Calculations with PBEsol in CP2K 2026.2 gave effective electron mass and band gap for 8 crystals that contain hafnium, as tabulated below. All structures had been relaxed with r2SCAN before these calculations.

```
crystal	electron mass (mₑ)	band gap (eV)
SrCaHf2O6 (P4/mmm)	0.47	3.67
CaHfO3 (cubic perovskite)	0.49	3.64
ZrHfGe2O8 (Cm)	0.52	3.54
ZrHfSnO6 (P3m1)	0.68	2.69
HfCdO3 (C2/m)	0.40	2.48
HfSn2Pb3O9 (Cmmm)	0.38	2.42
Hf3Si3N8 (P-6)	0.42	2.21
HfSiGeSnO8 (Cmm2)	0.32	2.01
```

The largest band gap in the table belongs to SrCaHf2O6 at 3.67 eV, the smallest to HfSiGeSnO8 at 2.01 eV. In most pairs of crystals, the one with the larger band gap also has the larger effective electron mass. SrCaHf2O6 and ZrHfSnO6 do not fit this pattern. Band gap is larger for SrCaHf2O6 (3.67 eV against 2.69 eV), while its effective electron mass is smaller (0.47 mₑ against 0.68 mₑ).

Calculations like these say nothing about whether every crystal here can be made, and some are known only on paper.